The table below lists the distance to the site's neighbours and substitution energy of 8 arsenic-doped crystals. All values were calculated with SevenNet-0 in SevenNet.

```
crystal,crystal structure,defect,mean distance to neighbours (Å),substitution energy (eV)
CoSi2,fluorite,"As-doped, cell of 24 atoms",2.36,0.322
Si5C,P-6m2,"As-doped, cell of 36 atoms",2.40,-0.352
LaCuSO,P4/nmm,"As-doped, cell of 32 atoms",2.41,1.288
Si5Ge3,P3m1,"As-doped, cell of 32 atoms",2.44,-0.108
Ba2ZrHfO6,P4/mmm,"As-doped, cell of 30 atoms",2.57,7.067
GeS,–,"As-doped, sheet, cell of 32 atoms",2.60,0.994
Th3YP8,Pm,"As-doped, cell of 24 atoms",3.02,0.168
Ca4SiGe,P4/mmm,"As-doped, cell of 24 atoms",3.13,-1.488
```

Of all the crystals in the table, As-doped Ba2ZrHfO6 has the highest substitution energy, at 7.067 eV, and As-doped Ca4SiGe has the lowest substitution energy, at -1.488 eV. If we compare the substitution energy with the distance to the site's neighbours, no clear pattern appears. Knowing one of them here does not tell us much about the other.